# Calculated formation energy and density of crystals that contain platinum

In this table you will find 8 crystals that contain platinum. I computed their formation energy and density with PBE+D3(BJ), running VASP 6.6.1. Unlike the other values, the mean atomic mass follows from the chemical formula and not from the calculations.

```
crystal        structure  mean atomic mass (u)  formation energy (eV/atom)  density (g/cm³)
TaPtTe4             C2/m                   148                     -0.2041            9.400
Pt2Te3S             P3m1                   134                     -0.3705           10.081
PtSn3Te8            C2/m                   131                     -0.2137            7.635
HfPt3Se8            P2/m                   116                     -0.5660            8.988
TaNbPt2Se7S           Pm                   104                     -0.5438            8.455
Pt4Sn4Te7SeS8       P3m1                   103                     -0.2969            7.560
Pt3Sn2Se8S2        P-3m1                   101                     -0.3950            7.819
TiPtSe2S2           C2/m                    78                     -0.7572            6.603
```

- Broadly, I see mean atomic mass and density rising and falling together here, in the sense that a higher mean atomic mass tends to come with a higher density.
- Compare PtSn3Te8 and TaNbPt2Se7S. The mean atomic mass is 131 u for PtSn3Te8 and 104 u for TaNbPt2Se7S, the density 7.635 g/cm³ and 8.455 g/cm³. Here the crystal with the higher mean atomic mass has the lower density, contrary to the trend.
- I find PtSn3Te8 less dense than TaNbPt2Se7S even though its atoms are heavier. This follows entirely from the volume per atom, which is 28.491 Å³ for PtSn3Te8 and 20.440 Å³ for TaNbPt2Se7S.
- Of the crystals in the table, 5 contain selenium. Their mean density is 7.885 g/cm³, against 9.039 g/cm³ for the remaining ones.
- If we sort the table by density, TiPtSe2S2 comes at one end with 6.603 g/cm³ and Pt2Te3S at the other with 10.081 g/cm³.